### Computed lattice parameter a and lattice parameter b for crystals of space group Ama2 that contain tellurium

We calculated the lattice parameter a and lattice parameter b of 8 crystals of space group Ama2 that contain tellurium with r2SCAN, running the calculations in GPAW 26.7.0. The table gathers the results. Unlike the other values, the mean atomic mass is simply worked out from the formula of each crystal.

| crystal | a (Å) | mean atomic mass (u) | b (Å) |
|---|---|---|---|
| In2CdTe4 | 8.9772 | 122 | 8.968 |
| Cu2HgSnTe4 | 8.7606 | 120 | 8.826 |
| CdCu2SnTe4 | 8.7659 | 109 | 8.814 |
| Al2CuAgTe4 | 8.7161 | 92 | 8.708 |
| CdCu2GeTe4 | 8.6149 | 103 | 8.678 |
| CdCu2SiTe4 | 8.5671 | 97 | 8.619 |
| ZnCu2GeTe4 | 8.5107 | 97 | 8.513 |
| CdCu2SnTeSe3 | 8.4104 | 90 | 8.429 |

In this table, lattice parameter a and lattice parameter b tend to move in the same direction, with a larger lattice parameter a in most cases pairing with a larger lattice parameter b. Not every pair follows this rule. CdCu2SnTe4 has a larger lattice parameter a than Cu2HgSnTe4 (8.7659 Å against 8.7606 Å), yet its lattice parameter b is smaller: 8.814 Å against 8.826 Å. In CdCu2SiTe4 8.5671 Å, CdCu2GeTe4 8.6149 Å, CdCu2SnTe4 8.7659 Å, a single element is replaced by the next one down its group each time, and the lattice parameter a goes up with each replacement. Of all the crystals listed, In2CdTe4 has the largest lattice parameter a and CdCu2SnTeSe3 the smallest lattice parameter a, with 8.9772 Å and 8.4104 Å.